## Phosphorus-doped crystals: maximum gap near the Fermi level and maximum atomic spin moment

Below are the maximum gap near the Fermi level and maximum atomic spin moment of 14 phosphorus-doped crystals. The calculations used r2SCAN as implemented in the unnamed code.

```
crystal    crystal structure                            defect  max. gap near the Fermi level (eV)  max. spin moment of an atom (μB)
Na2MgC2O6                R-3         P-doped, cell of 44 atoms                                 2.0                             0.189
K2SeS2                Cmc2_1         P-doped, cell of 30 atoms                                 1.0                             0.211
ZnO                rock salt         P-doped, cell of 54 atoms                                 0.7                             0.256
Bi4Te3S3                   –  P-doped, sheet, cell of 20 atoms                                 0.9                             0.262
MgZn7O8                 P3m1         P-doped, cell of 48 atoms                                 0.6                             0.270
BaGeB2O6                 R-3         P-doped, cell of 40 atoms                                 1.9                             0.307
Al2O3                   R-3c         P-doped, cell of 40 atoms                                 3.0                             0.309
MgZnO2                  P3m1         P-doped, cell of 36 atoms                                 1.1                             0.316
MgSc2GeO6             P2_1/c         P-doped, cell of 40 atoms                                 1.9                             0.328
Li2O            antifluorite         P-doped, cell of 48 atoms                                 3.7                             0.400
LiTaO3                   R3c         P-doped, cell of 40 atoms                                 1.2                             0.426
CaTiO3                  Pnma         P-doped, cell of 40 atoms                                 0.7                             0.430
Ba2SnO4               I4/mmm         P-doped, cell of 35 atoms                                 1.5                             0.455
CsFeS2                  Immm         P-doped, cell of 32 atoms                                 0.7                             3.271
```

In this table the maximum gap near the Fermi level and the maximum atomic spin moment show no clear relation. Of all entries, P-doped CsFeS2 has the largest maximum atomic spin moment (3.271 μB) and P-doped Na2MgC2O6 the smallest maximum atomic spin moment (0.189 μB).